Results: bulk modulus, elastic constant C44 and formation energy of crystals of space group P6/mmm

For 14 crystals of space group P6/mmm, we calculated the bulk modulus, elastic constant C44 and formation energy with MACE-MPA-0 in MACE 0.3.16, and the results are collected below.

| crystal | bulk modulus (GPa) | C44 (GPa) | formation energy (eV/atom) |
|---|---|---|---|
| HfCo3P2 | 229.7 | 89.08 | -0.738 |
| YIr5 | 239.1 | 83.70 | -0.261 |
| KFe2Hg9 | 27.0 | 11.14 | 0.181 |
| KMg9Co2 | 24.3 | 27.25 | 0.114 |
| YGa2 | 73.7 | 57.09 | -0.676 |
| TaCu2 | 191.1 | 45.51 | 0.037 |
| NbIr6Ge6 | 235.1 | 24.09 | -0.111 |
| YAg3Si2 | 89.8 | 33.40 | -0.079 |
| In2Ni3Au | 102.9 | 35.38 | -0.047 |
| Al2Mo | 160.4 | 47.20 | -0.137 |
| BaGe5 | 47.3 | 28.07 | -0.156 |
| YCo3Ir2 | 161.1 | 67.58 | -0.198 |
| LaAl3Ag2 | 84.0 | 49.35 | -0.381 |
| MgGa6Fe6 | 112.1 | 47.54 | -0.192 |

A higher formation energy tends to go with a lower elastic constant C44, although not in every case. One exception is TaCu2 against NbIr6Ge6: TaCu2 has the higher formation energy (0.037 eV/atom against -0.111 eV/atom), yet its elastic constant C44 is higher, at 45.51 GPa compared with 24.09 GPa.